## Results for crystals of two elements: formation energy, density of states near the Fermi level and mean nearest-neighbour distance

Calculations with PBEsol in GPAW yield the formation energy, density of states near the Fermi level and mean nearest-neighbour distance of 9 crystals of two elements, which the table collects.

| crystal | structure | formation energy (eV/atom) | DOS within 0.2 eV of the Fermi level (states/eV per atom) | mean nearest-neighbour distance (Å) |
|---|---|---|---|---|
| PtAs2 | Pnnm | −0.492 | 0.12 | 2.457 |
| LiAu | R-3m | −0.380 | 0.30 | 2.721 |
| Ni2Ge3 | P-3m1 | −0.136 | 0.51 | 2.453 |
| InNi | P6/mmm | −0.227 | 0.51 | 2.604 |
| MoH | P4_2/mmc | 0.095 | 0.54 | 1.818 |
| TaCu | WC type | 0.259 | 0.63 | 2.762 |
| Ta2Mo | CdI2 type | −0.091 | 0.95 | 2.757 |
| MoN | zinc blende | −0.196 | 1.04 | 1.991 |
| Ni3Cu | P-6m2 | 0.037 | 1.51 | 2.454 |

In most cases, where the formation energy is higher, the density of states near the Fermi level is higher too. MoH and MoN depart from this pattern. The formation energy is higher for MoH (0.095 eV/atom) than for MoN (−0.196 eV/atom), yet the density of states near the Fermi level of MoH, at 0.54 states/eV per atom, is lower than the 1.04 states/eV per atom found for MoN.